For 6 films that contain aluminium, the mean nearest-neighbour distance, surface energy, electron affinity and minimum direct gap given below were obtained from PBE+D3(BJ) calculations performed in CP2K.

| crystal | crystal structure | film | mean nearest-neighbour distance (Å) | surface energy (J/m²) | electron affinity (eV) | minimum direct gap (eV) |
|---|---|---|---|---|---|---|
| Al2GaN3(010) | Imm2 | 9.4 Å | 1.8607 | 2.699 | 3.4 | 2.52 |
| Al2GaB3P3N3(10-10) | P31m | 14.3 Å | 1.7366 | 1.703 | 3.6 | 1.42 |
| AlGaBiAs(11-20) | R3m | 4.3 Å | 2.5136 | 0.489 | 3.6 | 1.50 |
| Al2AsP(11-20) | R3m | 3.9 Å | 2.3349 | 0.881 | 3.7 | 2.23 |
| AlGa2In3As3P3(10-10) | P31m | 12.3 Å | 2.4505 | 0.572 | 3.8 | 1.07 |
| Al2GaAs2P(010) | Imm2 | 18.0 Å | 2.3915 | 1.011 | 4.3 | 1.66 |

The surface energy of Al2GaN3(010), 2.699 J/m², is the highest surface energy in the set. At the other end lies AlGaBiAs(11-20), with 0.489 J/m². In most cases, the mean nearest-neighbour distance is smaller where the surface energy is higher. The tendency does not hold for Al2GaN3(010) relative to Al2GaB3P3N3(10-10): with 2.699 J/m² against 1.703 J/m², Al2GaN3(010) has the higher surface energy, but its mean nearest-neighbour distance of 1.8607 Å is larger than that of Al2GaB3P3N3(10-10), 1.7366 Å.